**Crystals that contain sulfur: computed density and mean nearest-neighbour distance**

Here are the calculated density and mean nearest-neighbour distance for 15 crystals that contain sulfur, obtained with PBEsol in GPAW. The mean atomic mass column comes from the formula, not from the calculations.

```
crystal,structure,density (g/cm³),mean nearest-neighbour distance (Å),mean atomic mass (u)
In2BiSbSe2S2,P2_1/m,6.43,2.8729,97.8
Sn2SeS,C2/m,5.82,2.8961,87.1
Cd2SeS,P-6m2,6.57,2.7540,84.0
Ge2Sn2TeSeS2,P1,5.60,2.5844,81.7
Fe4Te3S,Pmm2,6.60,2.3440,79.8
Na2HgSnSe3S,Cm,4.93,2.6078,79.3
Cd4S3O,P-43m,5.26,2.3345,70.2
Mg2Cd4Se3S3,P3m1,4.49,2.5339,69.3
LiGaTeS,R3m,3.95,2.3704,59.1
PdS2,Pa-3,5.63,2.1976,56.8
SnSeSN2,I-4m2,5.58,2.1037,51.6
Mg3ZnSe2S2,Cm,3.20,2.4244,45.0
YAlS3,R-3c,3.70,2.4348,42.4
NaS,CsCl type,2.44,2.8971,27.5
Na4CaCS,P-6m2,1.95,2.6777,25.2
```

Across these crystals, the mean nearest-neighbour distance says little about the mean atomic mass. The mean nearest-neighbour distance ranges from 2.1037 Å for SnSeSN2 to 2.8971 Å for NaS.

Some of these crystals exist only on paper, and calculations like these do not tell whether all of them can be made.